Crystals that contain cadmium: mean nearest-neighbour distance, band gap and formation energy

The mean nearest-neighbour distance, band gap and formation energy of 9 crystals that contain cadmium were calculated with PBE, using VASP, and are given in the table.

```
crystal      structure  mean nearest-neighbour distance (Å)  band gap (eV)  formation energy (eV/atom)
LiBe2CdGe       P4/nmm                                 2.53          0.000                      0.2697
Zn2Cd4Se3S3      P-3m1                                 2.73          0.000                     -0.4411
CaAl8CdCo2        Cmmm                                 2.53          0.000                     -0.2786
CdHgPCl           P3m1                                 2.57          0.000                     -0.2505
YMgCdAu          F-43m                                 3.05          0.000                     -0.5513
Cd3TeC            Pmmm                                 2.45          0.000                      0.5291
Zn3CdHg2S6          P1                                 2.41          0.859                     -0.5368
HfCd2SnO6         I4/m                                 2.13          1.117                     -1.8815
Cd2As2O7          C2/m                                 1.82          1.541                     -1.2283
```

Band gap tends to be smaller where mean nearest-neighbour distance is larger. The largest mean nearest-neighbour distance belongs to YMgCdAu (3.05 Å), the smallest mean nearest-neighbour distance to Cd2As2O7 (1.82 Å).